Volume per atom and density across crystals of space group Fm-3m that contain titanium

Below are volume per atom and density of 9 crystals of space group Fm-3m that contain titanium. None of the values is measured. They were computed in VASP with PBE. Unlike the other columns, the mean atomic mass is taken from the formula.

```
crystal	mean atomic mass (u)	volume per atom (Å³)	density (g/cm³)
NaTi2B6	20	9.7	3.50
Ti3C	39	12.7	5.08
TiMoSi6	39	14.1	4.59
TiAl3	32	16.4	3.27
Ti7Si	45	16.4	4.59
Ti3Al	43	16.7	4.24
YbTi3	79	19.6	6.70
CaTi6	47	20.6	3.76
TiBr3	72	22.2	5.38
```

TiBr3 has the largest volume per atom in the table: 22.2 Å³. NaTi2B6 has the smallest: 9.7 Å³. Sorting by volume per atom roughly sorts by mean atomic mass too. The crystals with a larger volume per atom mostly show a higher mean atomic mass. Not every pair fits. For TiAl3, the volume per atom is 16.4 Å³, larger than the 12.7 Å³ of Ti3C. Its mean atomic mass of 32 u is lower than the 39 u of Ti3C.